Calculated Poisson's ratio, elastic constant C33, bulk modulus and volume per atom of crystals that contain aluminium

The Poisson's ratio, elastic constant C33, bulk modulus and volume per atom of the 9 crystals that contain aluminium in the following table are calculated values, obtained with SevenNet-l3i5 as implemented in SevenNet.

| crystal | structure | Poisson's ratio | C33 (GPa) | bulk modulus (GPa) | volume per atom (Å³) |
|---|---|---|---|---|---|
| AlGa2InO6 | R3 | 0.3036 | 294 | 186.73 | 10.4 |
| YAl2GaO6 | R3 | 0.2999 | 266 | 172.40 | 10.4 |
| TiAlPtW | P4mm | 0.3595 | 256 | 198.41 | 15.4 |
| AlInFe2Co4 | P4/nmm | 0.3675 | 233 | 199.05 | 12.5 |
| Sc3AlCd2O8 | R-3m | 0.3286 | 219 | 142.34 | 12.7 |
| AlB2As3 | P3m1 | 0.2630 | 201 | 70.02 | 16.4 |
| Al2Co2Cu | I4/mmm | 0.3563 | 175 | 162.78 | 12.4 |
| Al4CoNiAg2 | I4mm | 0.4281 | 152 | 138.20 | 13.9 |
| AlTlSeS | R3m | 0.3043 | 64 | 46.16 | 22.8 |

In general, a higher elastic constant C33 goes along with a smaller volume per atom in this set. This is not without exceptions. TiAlPtW, whose elastic constant C33 of 256 GPa is higher than that of Al2Co2Cu (175 GPa), has a volume per atom of 15.4 Å³, which is larger than the 12.4 Å³ of Al2Co2Cu. Another case of this kind is found in AlB2As3 and Al4CoNiAg2. At 201 GPa, the elastic constant C33 of AlB2As3 is higher than the 152 GPa of Al4CoNiAg2, but the volume per atom of AlB2As3, 16.4 Å³, is larger than the 13.9 Å³ of Al4CoNiAg2. A mean volume per atom of 11.2 Å³ is found for the 3 crystals that contain oxygen, against 15.6 Å³ for all other entries.